## Maximum atomic spin moments of crystals of space group Imma that contain oxygen

r2SCAN calculations in VASP 6.6.1 supplied the maximum atomic spin moments of the 9 crystals of space group Imma that contain oxygen in the following table. Geometries were taken from a prior relaxation with PBE+U. The mean atomic mass is not a calculated result. It follows directly from the chemical formula.

| crystal | mean atomic mass (u) | max. spin moment of an atom (μB) |
|---|---|---|
| LiMnRhO4 | 32.68 | 3.0 |
| LiVCuO4 | 26.49 | 0.7 |
| GaFe2O4 | 35.06 | 3.9 |
| LiMnCoO4 | 26.40 | 2.9 |
| LiMnIrO4 | 45.44 | 3.8 |
| V2PdO4 | 38.90 | 2.0 |
| NaLiFe2O4 | 25.70 | 4.1 |
| Mn3NiGe2O8 | 35.48 | 4.5 |
| LiV2CuO4 | 29.55 | 2.2 |

The maximum atomic spin moment ranges from 0.7 μB for LiVCuO4 to 4.5 μB for Mn3NiGe2O8. As far as this table goes, the maximum atomic spin moment does not follow the mean atomic mass in any clear way.

It should be borne in mind that these calculations say nothing about whether every crystal listed can be synthesised. Some are known only on paper.